**A table of crystals of space group Pm and their bulk modulus, effective electron mass, Debye temperature and mean nearest-neighbour distance**

The table lists 10 crystals of space group Pm. For each one it gives the bulk modulus, effective electron mass, Debye temperature and mean nearest-neighbour distance. All values were calculated with PBEsol in the unnamed plane-wave code.

```json
[
  {"crystal": "Ba4Cl3F5", "bulk modulus (GPa)": 37, "electron mass (mₑ)": 0.76, "elastic Debye temperature (K)": 161, "mean nearest-neighbour distance (Å)": 2.682},
  {"crystal": "Y3AlN4", "bulk modulus (GPa)": 130, "electron mass (mₑ)": 0.34, "elastic Debye temperature (K)": 397, "mean nearest-neighbour distance (Å)": 2.084},
  {"crystal": "In4Se3S", "bulk modulus (GPa)": 32, "electron mass (mₑ)": 0.17, "elastic Debye temperature (K)": 202, "mean nearest-neighbour distance (Å)": 2.607},
  {"crystal": "Al2GaInP4", "bulk modulus (GPa)": 80, "electron mass (mₑ)": 0.37, "elastic Debye temperature (K)": 412, "mean nearest-neighbour distance (Å)": 2.379},
  {"crystal": "Ga6SbAs2P3", "bulk modulus (GPa)": 72, "electron mass (mₑ)": 0.06, "elastic Debye temperature (K)": 356, "mean nearest-neighbour distance (Å)": 2.393},
  {"crystal": "YScAlGaN4", "bulk modulus (GPa)": 149, "electron mass (mₑ)": 0.31, "elastic Debye temperature (K)": 426, "mean nearest-neighbour distance (Å)": 1.971},
  {"crystal": "Al2AsP", "bulk modulus (GPa)": 79, "electron mass (mₑ)": 0.31, "elastic Debye temperature (K)": 443, "mean nearest-neighbour distance (Å)": 2.396},
  {"crystal": "MgZnCd2TeS3", "bulk modulus (GPa)": 56, "electron mass (mₑ)": 0.15, "elastic Debye temperature (K)": 231, "mean nearest-neighbour distance (Å)": 2.439},
  {"crystal": "Al3Ga2InSb6", "bulk modulus (GPa)": 51, "electron mass (mₑ)": 0.04, "elastic Debye temperature (K)": 254, "mean nearest-neighbour distance (Å)": 2.664},
  {"crystal": "Al4SeS3", "bulk modulus (GPa)": 31, "electron mass (mₑ)": 0.96, "elastic Debye temperature (K)": 285, "mean nearest-neighbour distance (Å)": 2.319}
]
```

Crystals with a higher Debye temperature mostly have a smaller mean nearest-neighbour distance. The rule is not strict, though. Al2AsP and Y3AlN4 go against the trend. The Debye temperature is 443 K for Al2AsP and 397 K for Y3AlN4. But the mean nearest-neighbour distance is 2.396 Å for Al2AsP and 2.084 Å for Y3AlN4, so it is larger for Al2AsP. Ba4Cl3F5 has the largest mean nearest-neighbour distance in the table, at 2.682 Å. YScAlGaN4 has the smallest, at 1.971 Å.

Not every crystal here may be possible to make. Calculations of this kind cannot settle that, and some of these crystals exist only on paper.